**Results for crystals of three elements: densities of states near the Fermi level**

The densities of states near the Fermi level of 12 crystals of three elements were computed with GPAW 26.7.0, using LDA, and are shown in the following table. We took the crystal structures from an earlier relaxation with r2SCAN+D3(BJ). Mind that the mean atomic mass is not calculated here. It is fixed by the chemical formula.

```
crystal   structure  DOS within 0.2 eV of the Fermi level (states/eV per atom)  mean atomic mass (u)
TaSnSe4       P-3m1                                                       0.38                102.59
HfWSe4           Cm                                                       0.52                113.04
ZrTaSe4       P-3m1                                                       0.45                 98.01
SiP2C        Pmn2_1                                                       0.09                 25.51
AlPTe4         I222                                                       0.25                 94.73
TiNbSe       P4/nmm                                                       0.64                 73.25
YTaSe4        P-6m2                                                       1.10                 97.62
Pt3TeSe5       P3m1                                                       0.34                123.08
WSnS4            Cm                                                       0.35                 71.80
Pt2SnSe6      P-3m1                                                       0.13                109.19
NbBrN        Pmn2_1                                                       0.46                 62.27
Zn3SiSe        P3m1                                                       0.17                 60.64
```

We see no clear connection between the density of states near the Fermi level and the mean atomic mass of these crystals. No crystal in the table exceeds the density of states near the Fermi level of YTaSe4, which is 1.10 states/eV per atom, and none falls below that of SiP2C, which is 0.09 states/eV per atom. The mean density of states near the Fermi level is 0.64 states/eV per atom for the 3 crystals that contain tantalum and 0.33 states/eV per atom for all others.